# Phosphorus-doped crystals: calculated substitution energy and distance to the site's neighbours

The table below lists the substitution energy and distance to the site's neighbours of 6 phosphorus-doped crystals, all calculated with BEEF-vdW in VASP 6.6.1.

```
crystal   crystal structure                            defect  substitution energy (eV)  mean distance to neighbours (Å)
IrO2               P4_2/mnm         P-doped, cell of 24 atoms                     -1.56                           1.7834
SrRu2O6               P-31m         P-doped, cell of 27 atoms                      2.04                           1.9440
MgAl2O4                Cmcm         P-doped, cell of 70 atoms                      9.27                           2.2656
ZrHfTaS6                  –  P-doped, sheet, cell of 27 atoms                      1.82                           2.5272
Y4HfN5                 I4/m         P-doped, cell of 30 atoms                      2.01                           2.5778
Mg8SiGe3              Pm-3m         P-doped, cell of 24 atoms                     -0.36                           2.7930
```

The substitution energy spans a range from -1.56 eV for P-doped IrO2 to 9.27 eV for P-doped MgAl2O4. No clear connection between the substitution energy and the distance to the site's neighbours emerges from these data. P-doped SrRu2O6 and P-doped Y4HfN5 have almost equal substitution energy, 2.04 eV and 2.01 eV, yet their distance to the site's neighbours is quite different: 1.9440 Å for the first and 2.5778 Å for the second.

All defects considered here are neutral. Their energies are given for atoms exchanged with the pure elements.